We calculate the maximum gap near the Fermi level, distance to the site's neighbours and change in volume per atom of 8 barium-doped crystals. We use PBEsol and run the calculations in VASP. The table below shows the results.

| crystal | crystal structure | defect | max. gap near the Fermi level (eV) | mean distance to neighbours (Å) | change in volume (%) |
|---|---|---|---|---|---|
| CsRb3H4 | Pm-3m | Ba-doped, cell of 32 atoms | 2.190 | 2.71 | -2.228 |
| LaCrO3 | R-3c | Ba-doped, cell of 40 atoms | 1.255 | 2.74 | 0.083 |
| K2MoO4 | C2/m | Ba-doped, cell of 28 atoms | 3.709 | 2.71 | 0.209 |
| Sr2PH | P3m1 | Ba-doped, cell of 36 atoms | 1.504 | 3.07 | 0.652 |
| La2TiZnO6 | R-3 | Ba-doped, cell of 30 atoms | 3.029 | 2.64 | 0.815 |
| KCl | rock salt | Ba-doped, cell of 32 atoms | 4.873 | 3.05 | 3.561 |
| LiTaO3 | R3c | Ba-doped, cell of 40 atoms | 2.497 | 2.44 | 4.460 |
| NaF | rock salt | Ba-doped, cell of 32 atoms | 5.733 | 2.51 | 10.462 |

The change in volume per atom of Ba-doped NaF is 10.462 %. This is the largest value here. The smallest value belongs to Ba-doped CsRb3H4, at -2.228 %. The table shows a trend. The maximum gap near the Fermi level is usually larger in crystals whose change in volume per atom is larger. Ba-doped K2MoO4 has a change in volume per atom of 0.209 % and a maximum gap near the Fermi level of 3.709 eV. Ba-doped LiTaO3 has a larger change in volume per atom, 4.460 %. Its maximum gap near the Fermi level, 2.497 eV, is nonetheless smaller. This pair goes against the trend.